# On the maximum gap near the Fermi level and maximum atomic spin moment of point defects in crystals that contain oxygen

We calculated the maximum gap near the Fermi level and maximum atomic spin moment of 9 point defects in crystals that contain oxygen with vdW-DF-C09 in SIESTA 5.4.2. The table reports the results. The crystal structures had been relaxed beforehand with a different method, r2SCAN.

| crystal | crystal structure | defect | max. gap near the Fermi level (eV) | max. spin moment of an atom (μB) |
|---|---|---|---|---|
| CaTiGeO5 | C2/c | Bi-doped, cell of 32 atoms | 1.35 | 0.260 |
| SrWO4 | I4_1/a | P-doped, cell of 24 atoms | 1.73 | 0.633 |
| Zr2HfTiO8 | Cmmm | N-doped, cell of 24 atoms | 1.79 | 0.611 |
| Sr2ZrTiO6 | I4/m | N-doped, cell of 30 atoms | 1.83 | 0.590 |
| HfTi2GeO8 | P3 | 4.17% N | 2.57 | 0.726 |
| Y2O3 | P-3m1 | 5.56% N | 2.96 | 0.775 |
| ZrHfO4 | P-4m2 | Zr vacancy, cell of 47 atoms | 3.43 | 0.665 |
| LaYO3 | R32 | Ba-doped, cell of 30 atoms | 3.82 | 0.120 |
| CaMgC2O6 | R-3 | B-doped, cell of 40 atoms | 4.86 | 0.283 |

In these data, the maximum gap near the Fermi level and the maximum atomic spin moment appear unrelated. At 4.86 eV, the maximum gap near the Fermi level of B-doped CaMgC2O6 is the largest in the table. At the other end stands Bi-doped CaTiGeO5, with 1.35 eV.